Crystals of four elements: minimum optical phonon frequency, elastic constant C13 and density

Below are calculated values of the minimum optical phonon frequency, elastic constant C13 and density for 11 crystals of four elements. The method throughout was PET-MAD-S 1.6, run in UPET.

```
crystal	structure	min. optical phonon at Γ (cm⁻¹)	C13 (GPa)	density (g/cm³)
NbCuPtRu	P4mm	109.39	127.6	12.7
ZrHfN2F2	P-4m2	83.48	106.9	8.1
ZrZn2AuPd4	R-3m	40.87	97.0	11.1
Ti4Ge2SnC3	P3m1	15.23	93.6	4.9
Hf4Al2CN	P-3m1	57.65	76.6	10.3
SrPd2GeAs	I4mm	53.02	69.6	7.5
MgCu7Se2S6	P3m1	22.64	64.0	4.6
LuNbN2F2	P-4m2	50.78	59.5	7.8
Li2WGeTe6	R3	19.39	32.3	6.5
K2MgCl2F2	I4/mmm	-45.50	18.8	2.2
TiTl2CdTe4	I-42m	12.31	13.8	6.8
```

Elastic constant C13 runs from 13.8 GPa for TiTl2CdTe4 up to 127.6 GPa for NbCuPtRu. Where the elastic constant C13 is higher, the minimum optical phonon frequency is mostly higher as well, though not in every case. It does not hold for Ti4Ge2SnC3 against LuNbN2F2: elastic constant C13 93.6 GPa against 59.5 GPa, but minimum optical phonon frequency 15.23 cm⁻¹ against 50.78 cm⁻¹, so the minimum optical phonon frequency of Ti4Ge2SnC3 is lower. In the table below, any negative phonon frequency is an imaginary one. Where one appears, the structure is not stable as it stands.